Hydrogen interstitials: maximum shift of a host atom and defect formation energy

Using VASP with PBEsol, we calculated the maximum shift of a host atom and defect formation energy of 14 hydrogen interstitials. The results are tabulated here.

| crystal | crystal structure | defect | max. shift of a host atom (Å) | defect formation energy (eV) |
|---|---|---|---|---|
| MgZn2CdO4 | Pm | H interstitial, cell of 33 atoms | 1.1 | 0.322 |
| Al2Ga3AsP4 | Cm | H interstitial, cell of 31 atoms | 0.9 | 1.743 |
| RbZn4As3 | P4/mmm | H interstitial, cell of 33 atoms | 0.7 | 0.670 |
| Li2SiO3 | Cmc2_1 | H interstitial, cell of 37 atoms | 0.7 | 3.563 |
| Ga4Sb3P | Amm2 | H interstitial, cell of 33 atoms | 0.6 | 1.045 |
| BaCaGa4O8 | Imm2 | H interstitial, cell of 29 atoms | 0.5 | 1.476 |
| Ge4PbO9 | C2 | H interstitial, cell of 29 atoms | 0.4 | 1.270 |
| Li5SbO5 | C2/m | H interstitial, cell of 45 atoms | 0.3 | 1.738 |
| NiCO3 | R-3c | H interstitial, cell of 41 atoms | 0.2 | 1.324 |
| Ga3AlN4 | P-43m | H interstitial, cell of 33 atoms | 0.2 | 2.910 |
| Nb5Te4 | I4/m | H interstitial, cell of 28 atoms | 0.2 | -0.178 |
| VC | rock salt | H interstitial, cell of 33 atoms | 0.2 | 1.480 |
| ReSeS | F-43m | H interstitial, cell of 25 atoms | 0.1 | 1.087 |
| RbMnSb | P4/nmm | H interstitial, −1.5% biaxial strain in the (001) plane, cell of 25 atoms | 0.1 | 0.403 |

No clear relation between defect formation energy and maximum shift of a host atom is apparent in this table. Despite similar defect formation energies, 1.743 eV for the H interstitial in Al2Ga3AsP4 and 1.738 eV for the H interstitial in Li5SbO5, their maximum shifts of a host atom differ clearly: 0.9 Å against 0.3 Å.

All defects are neutral, and their energies refer to atoms exchanged with the pure elements.